**Volume per atom and net spin moment per atom for a set of crystals of space group Fm-3m**

The table below lists the volume per atom and net spin moment per atom of 15 crystals of space group Fm-3m, calculated with PBE in VASP 6.6.1. The mean atomic mass follows from the formula of each crystal, so it is not a calculated result.

\begin{tabular}{lrrr}
\hline
crystal & mean atomic mass (u) & volume per atom (Å³) & net moment per atom (μB) \\
\hline
Zr9In14Fe6Co & 94.1 & 19.88 & 0.000 \\
Rb2KCrF6 & 37.6 & 18.04 & 0.300 \\
NaNdZr2O6 & 44.6 & 14.17 & 0.301 \\
Ti6Fe16Ir7 & 87.1 & 13.93 & 1.039 \\
La3Ni20P6 & 61.3 & 12.94 & 0.000 \\
TaFe3 & 87.1 & 12.80 & 1.257 \\
Ta6Co16Si6Ge & 78.3 & 12.07 & 0.000 \\
Mn3Cr20P6 & 48.0 & 12.04 & 0.054 \\
Mn12Tl2Ni9P6 & 61.5 & 11.84 & 0.000 \\
V8Mn15B6 & 44.7 & 10.54 & 0.025 \\
Sc3Ni20B6 & 47.4 & 10.34 & 0.000 \\
Cr3Ni20B6 & 48.1 & 9.87 & 0.124 \\
Nb3Co20C6 & 52.7 & 9.84 & 0.434 \\
Ti2Co21B6 & 48.2 & 9.83 & 0.673 \\
Co21W2B6 & 57.6 & 9.82 & 0.616 \\
\hline
\end{tabular}

If you sort the crystals by volume per atom, the net spin moment per atom column shows no clear pattern.

Calculations of this kind do not tell us whether all of these crystals can be made. Some of them exist only on paper.